The following table contains the calculated density of states near the Fermi level and work function for 10 films that contain tantalum. All values were obtained with rev-vdW-DF2 in CP2K 2026.2. These calculations were performed on structures previously relaxed with PBEsol.

| crystal | crystal structure | film | DOS within 0.2 eV of the Fermi level (states/eV per atom) | work function (eV) |
|---|---|---|---|---|
| TaB2(11-20) | P6/mmm | 4.6 Å | 0.31 | 5.432 |
| HfTa2C3(001) | Cmcm | 4.5 Å | 0.33 | 3.415 |
| TaN(11-20) | WC type | 8.8 Å | 0.51 | 4.662 |
| TaNbN2(100) | Imm2 | 7.3 Å | 0.51 | 4.480 |
| Ta7Al2W5(100) | – | 11 Å, Al at the surface | 0.67 | 3.767 |
| Hf3TaAl4(110) | – | 12 Å, Ta at the surface | 0.69 | 4.147 |
| TaNbN(11-20) | P3m1 | 6.2 Å | 0.77 | 3.929 |
| Ta7Ru2W5(100) | – | 11 Å, Ru at the surface | 0.86 | 4.245 |
| TaW(100) | – | 11 Å, W at the surface | 0.95 | 4.273 |
| Ta7Nb2W5(100) | – | 11 Å, Nb at the surface | 1.15 | 4.050 |

Within this table, the density of states near the Fermi level could not be predicted from the work function. The mean density of states near the Fermi level was 0.91 states/eV per atom among the 4 crystals that contain tungsten and 0.52 states/eV per atom among those that did not.